### Results for crystals of the Cu3Au type: heat capacity at 300 K, linear thermal expansion coefficient at 300 K and elastic constant C11

Calculations with PBEsol in VASP have given us the heat capacity at 300 K, linear thermal expansion coefficient at 300 K and elastic constant C11 of 18 crystals of the Cu3Au type, which are set out in the table below.

\begin{tabular}{lrrr}
\hline
crystal & isobaric heat capacity at 300 K (J/(K·mol of atoms)) & linear thermal expansion at 300 K (×10⁻⁶/K) & C11 (GPa) \\
\hline
PdRu3 & 24.8 & 8.32 & 492 \\
Ni3Ge & 23.9 & 11.72 & 314 \\
LiAu3 & 24.4 & 14.67 & 161 \\
ScRh3 & 24.6 & 9.29 & 284 \\
CdAu3 & 26.0 & 17.59 & 166 \\
AgPt3 & 25.2 & 9.35 & 308 \\
Cu3Pt & 24.4 & 11.29 & 244 \\
ZnPt3 & 25.2 & 9.87 & 318 \\
ZrIr3 & 24.6 & 6.57 & 447 \\
CuAu3 & 25.5 & 14.71 & 203 \\
Cu3Sn & 25.3 & 19.31 & 177 \\
Pd3Sn & 24.7 & 12.04 & 247 \\
Ni3Pb & 24.8 & 13.81 & 242 \\
CaTl3 & 26.3 & 27.79 & 53 \\
Cu3Pd & 24.4 & 12.70 & 218 \\
ScGa3 & 24.7 & 17.78 & 148 \\
Ag3Sn & 26.0 & 20.65 & 126 \\
PtIr3 & 25.2 & 6.77 & 564 \\
\hline
\end{tabular}

In most cases, the crystals whose linear thermal expansion coefficient at 300 K is larger are those whose elastic constant C11 is lower. Against this trend, Ni3Ge combines a larger linear thermal expansion coefficient at 300 K than ScRh3 (11.72 ×10⁻⁶/K versus 9.29 ×10⁻⁶/K) with an elastic constant C11 that is higher (314 GPa versus 284 GPa).